# Band gap and volume per atom across a set of crystals that contain oxygen

We start from 7 crystals that contain oxygen. For each of them the table gives the band gap and volume per atom, calculated at the WC level with SIESTA 5.4.2.

```
crystal	band gap (eV)	volume per atom (Å³)
ZrHfO4 (I4_1/a)	4.15	11.05
NiAgO2 (R-3m)	0.00	11.20
LaAgO3 (cubic perovskite)	0.00	13.39
CrW2MoO12 (Pmm2)	0.91	13.66
Ba2ZrTiO6 (P4/mmm)	1.79	13.70
Na6PbO5 (I4mm)	1.06	14.07
PbO (rock salt)	0.00	17.64
```

We looked for a link between the band gap and the volume per atom in this table and found none that is clear.

Calculated with WC, band gaps are usually smaller than the measured ones.